### Results for films with (100) faces: net spin moment per atom and density of states near the Fermi level

Below are 12 films with (100) faces, each with its net spin moment per atom and density of states near the Fermi level as calculated with r2SCAN in the unnamed plane-wave code. A relaxation with PBEsol precedes these calculations and supplies the crystal structures.

```
crystal              crystal structure                     film  net moment per atom (μB)  DOS within 0.2 eV of the Fermi level (states/eV per atom)
Th2CoN3(100)                      Immm                    7.0 Å                     0.191                                                        0.3
Co2Si(100)                        Pnma                    9.6 Å                     0.675                                                        0.7
FeCo2Ni2(100)                        –  11 Å, Co at the surface                     1.589                                                        0.9
Ti2Nb2SeO7(100)                      –  13 Å, Se at the surface                     0.085                                                        0.4
Mn2Fe2Co(100)                     C2/m                   11.5 Å                     2.383                                                        0.8
Co3PdRu3Si3Ge2(100)                  –  14 Å, Pd at the surface                     0.402                                                        0.4
LaMnAs(100)                          –   8 Å, La at the surface                     0.766                                                        0.8
YMnSi(100)                      P4/nmm                    9.7 Å                     0.902                                                        0.6
Fe2Co3NiIr(100)                      –  10 Å, Ir at the surface                     1.754                                                        0.8
AlCoRh2(100)                         –   8 Å, Al at the surface                     0.693                                                        0.7
ThCo2As2(100)                   P4/nmm                    6.2 Å                     0.290                                                        0.5
VO2(100)                        rutile                    6.8 Å                     0.333                                                        0.3
```

Of all entries, Mn2Fe2Co(100) reaches the largest net spin moment per atom (2.383 μB), while Ti2Nb2SeO7(100) shows the smallest (0.085 μB). Where the net spin moment per atom is larger, the density of states near the Fermi level is mostly higher too. The tendency does not hold between Mn2Fe2Co(100) and FeCo2Ni2(100): the net spin moment per atom is 2.383 μB for Mn2Fe2Co(100) and 1.589 μB for FeCo2Ni2(100), but the density of states near the Fermi level is 0.8 states/eV per atom for Mn2Fe2Co(100) and 0.9 states/eV per atom for FeCo2Ni2(100), so Mn2Fe2Co(100) has the lower density of states near the Fermi level. For the 3 crystals that contain iron, the mean net spin moment per atom comes to 1.909 μB. The remaining crystals average 0.482 μB.